For 7 films with (110) faces, I calculated the density of states near the Fermi level and work function with RPBE, using PySCF. The values are collected below. The geometries used here come from an earlier relaxation with PBEsol.

```
crystal    crystal structure                     film  DOS within 0.2 eV of the Fermi level (states/eV per atom)  work function (eV)
La(110)                  fcc                   10.9 Å                                                        1.4               2.657
Ta(110)                  bcc                   13.9 Å                                                        1.2               4.805
TaNb(110)          CsCl type                   13.9 Å                                                        1.3               4.672
Sn(110)             I4_1/amd                    8.2 Å                                                        0.6               4.275
Li(110)                    –  10 Å, Li at the surface                                                        0.5               3.484
W(110)                   bcc                    8.9 Å                                                        0.7               4.824
LiPb(110)                  –  10 Å, Pb at the surface                                                        0.5               4.215
```

I see no clear relation between the density of states near the Fermi level and the work function in this table.